## Calculated density of states near the Fermi level and work function of films that contain titanium

The table below gives the density of states near the Fermi level and work function of 12 films that contain titanium, which I calculated with PBEsol in VASP. The geometries come from a prior relaxation with PBE.

<table>
<tr><th>crystal</th><th>crystal structure</th><th>film</th><th>DOS within 0.2 eV of the Fermi level (states/eV per atom)</th><th>work function (eV)</th></tr>
<tr><td>Ti2SiGe(010)</td><td>C2/m</td><td>7.3 Å</td><td>0.889</td><td>4.2</td></tr>
<tr><td>TiAlAgRu(110)</td><td>F-43m</td><td>6.6 Å</td><td>0.761</td><td>4.5</td></tr>
<tr><td>TiAlNiRu(110)</td><td>P4mm</td><td>8.7 Å</td><td>0.497</td><td>4.6</td></tr>
<tr><td>TiNbP2(100)</td><td>Imm2</td><td>9.9 Å</td><td>0.833</td><td>4.6</td></tr>
<tr><td>TiPt2Mo(100)</td><td>–</td><td>9 Å, Ti at the surface</td><td>1.203</td><td>4.7</td></tr>
<tr><td>ZrTiGe2(11-20)</td><td>P-6m2</td><td>7.9 Å</td><td>0.658</td><td>4.2</td></tr>
<tr><td>TiTaSi4(110)</td><td>F222</td><td>8.3 Å</td><td>0.574</td><td>4.3</td></tr>
<tr><td>Ti2Al3Ru5(110)</td><td>–</td><td>11 Å, Ti at the surface</td><td>0.712</td><td>4.8</td></tr>
<tr><td>Ti2Fe(001)</td><td>–</td><td>12 Å, Fe at the surface</td><td>1.772</td><td>4.2</td></tr>
<tr><td>TiW5(010)</td><td>Cmmm</td><td>6.7 Å</td><td>0.926</td><td>5.0</td></tr>
<tr><td>ZrTiN2(110)</td><td>P4/mmm</td><td>4.5 Å</td><td>0.564</td><td>2.5</td></tr>
<tr><td>TiNbAl4(010)</td><td>Amm2</td><td>5.9 Å</td><td>0.771</td><td>4.3</td></tr>
</table>

The density of states near the Fermi level and the work function do not follow each other in any clear way here. TiTaSi4(110) and ZrTiN2(110) have nearly the same density of states near the Fermi level (0.574 states/eV per atom and 0.564 states/eV per atom) but clearly different work function (4.3 eV and 2.5 eV). Ti2Fe(001) has the highest density of states near the Fermi level in the table, at 1.772 states/eV per atom, and TiAlNiRu(110) the lowest, at 0.497 states/eV per atom.